Here we list lattice parameter c, mean nearest-neighbour distance and density for 18 crystals of space group P-4m2. The calculations used optB86b-vdW and were run in VASP. The column for mean atomic mass is taken from the formula. No calculation was needed for it.

| crystal | mean atomic mass (u) | c (Å) | mean nearest-neighbour distance (Å) | density (g/cm³) |
|---|---|---|---|---|
| B2AsN | 27.64 | 4.3010 | 1.785 | 4.8 |
| ZrGeO4 | 37.98 | 5.4108 | 1.959 | 5.9 |
| ZrTiO4 | 33.85 | 5.1842 | 1.993 | 5.3 |
| ZrNbO4 | 41.35 | 5.1031 | 2.063 | 6.3 |
| ZrHfO4 | 55.62 | 5.1914 | 2.074 | 8.3 |
| SiGe2C | 46.34 | 5.1719 | 2.156 | 4.6 |
| Ge3C | 57.48 | 5.3069 | 2.194 | 5.4 |
| ZnGeP2 | 49.99 | 5.5043 | 2.353 | 4.1 |
| Al2AsP | 39.96 | 5.5957 | 2.409 | 3.0 |
| MgGeP2 | 39.72 | 5.9315 | 2.416 | 2.9 |
| CdGeP2 | 61.75 | 5.9517 | 2.431 | 4.5 |
| GaAgSe2 | 83.88 | 6.3123 | 2.501 | 5.6 |
| SiGe2Pb | 95.14 | 6.1190 | 2.541 | 5.9 |
| ZrHfSe4 | 97.60 | 6.6967 | 2.673 | 6.8 |
| GaAgTe2 | 108.20 | 6.4844 | 2.699 | 5.8 |
| Ge2SnPb | 117.79 | 6.3079 | 2.714 | 6.3 |
| GaInSb2 | 107.02 | 6.3781 | 2.730 | 5.5 |
| GaInBi2 | 150.63 | 6.5969 | 2.819 | 7.0 |

- The table shows a trend. Where the mean nearest-neighbour distance is larger, the lattice parameter c is mostly larger.
- Compare SiGe2C and ZrGeO4. SiGe2C has the larger mean nearest-neighbour distance, 2.156 Å against 1.959 Å. But its lattice parameter c is smaller, 5.1719 Å against 5.4108 Å.
- GaInBi2 has the largest mean nearest-neighbour distance in the table, 2.819 Å. B2AsN has the smallest mean nearest-neighbour distance, 1.785 Å.